Band gaps of crystals that contain oxygen: calculated values

The band gaps of 13 crystals that contain oxygen are given below. These values come from calculations with B3LYP in VASP 6.6.1. All crystal structures had been optimized with PBEsol before the calculations. The mean atomic masses require no calculation. They are taken from the formulas.

```json
[
  {"crystal": "SiO2", "structure": "C2/c", "band gap (eV)": 7.8, "mean atomic mass (u)": 20.03},
  {"crystal": "Na2O", "structure": "antifluorite", "band gap (eV)": 3.9, "mean atomic mass (u)": 20.66},
  {"crystal": "TiSiO4", "structure": "P2", "band gap (eV)": 6.0, "mean atomic mass (u)": 23.32},
  {"crystal": "TiGeO4", "structure": "Pnc2", "band gap (eV)": 4.4, "mean atomic mass (u)": 30.75},
  {"crystal": "MoO3", "structure": "P2_1/c", "band gap (eV)": 3.2, "mean atomic mass (u)": 35.99},
  {"crystal": "SrTiO3", "structure": "Amm2", "band gap (eV)": 3.7, "mean atomic mass (u)": 36.70},
  {"crystal": "BaTiO3", "structure": "cubic perovskite", "band gap (eV)": 3.6, "mean atomic mass (u)": 46.64},
  {"crystal": "La3ScO6", "structure": "R3", "band gap (eV)": 5.4, "mean atomic mass (u)": 55.77},
  {"crystal": "Sb2O3", "structure": "Pccn", "band gap (eV)": 3.4, "mean atomic mass (u)": 58.30},
  {"crystal": "Hf3TiO8", "structure": "P-43m", "band gap (eV)": 5.4, "mean atomic mass (u)": 59.28},
  {"crystal": "CaHfSnPbO6", "structure": "Pmm2", "band gap (eV)": 5.1, "mean atomic mass (u)": 64.05},
  {"crystal": "HfO2", "structure": "rutile", "band gap (eV)": 5.9, "mean atomic mass (u)": 70.16},
  {"crystal": "Lu2O3", "structure": "R-3c", "band gap (eV)": 6.3, "mean atomic mass (u)": 79.59}
]
```

Plotting the band gap against the mean atomic mass would give a scattered picture. In this table the two show no clear connection. For SiO2 the band gap is 7.8 eV, the largest value in the table. For MoO3 it is 3.2 eV, the smallest value.